For 13 crystals that contain strontium, the table shows the density and mean nearest-neighbour distance. These were obtained from PET-OMAD-S calculations in UPET. The column with the mean atomic mass is not a computed result. It is derived from the formula.

```
crystal     structure  mean atomic mass (u)  density (g/cm³)  mean nearest-neighbour distance (Å)
SrHfO3         I4/mcm                    63            7.769                                2.170
Sr2MgWO6         I4/m                    48            6.484                                2.067
Sr2Ca2As2O       Cmm2                    60            4.090                                2.625
SrCaZrTiO6      P-42c                    36            4.878                                2.083
SrAl2CdSb        P3m1                    75            4.622                                2.818
SrIn2As2     P6_3/mmc                    93            5.569                                2.788
BaSrHgBi2        P3m1                   169            7.751                                3.213
Sr2MgH6         P-3m1                    23            3.259                                2.068
Sr2ICl3         P-6m2                    68            2.695                                2.850
Na2SrGeS4       I-42m                    42            2.941                                2.442
SrGeTeS6         P312                    53            3.626                                2.450
SrCu2As2       I4/mmm                    73            6.564                                2.606
SrC2              P-1                    37            3.277                                1.757
```

At the top of the range in mean nearest-neighbour distance stands BaSrHgBi2, with 3.213 Å. At the bottom stands SrC2, with 1.757 Å. As a tendency, the mean atomic mass is higher in crystals whose mean nearest-neighbour distance is larger. This does not hold for every pair. SrCaZrTiO6 does not fit the pattern when set beside Sr2MgWO6. Its mean nearest-neighbour distance is larger (2.083 Å against 2.067 Å). Its mean atomic mass is lower (36 u against 48 u). Sr2MgH6 and SrC2 also depart from the trend. With 2.068 Å, Sr2MgH6 has a larger mean nearest-neighbour distance than SrC2, which has 1.757 Å. The mean atomic mass of Sr2MgH6 (23 u) is still lower than the mean atomic mass of SrC2 (37 u). Some of these crystals exist only on paper. Calculations like these do not show whether they can be made.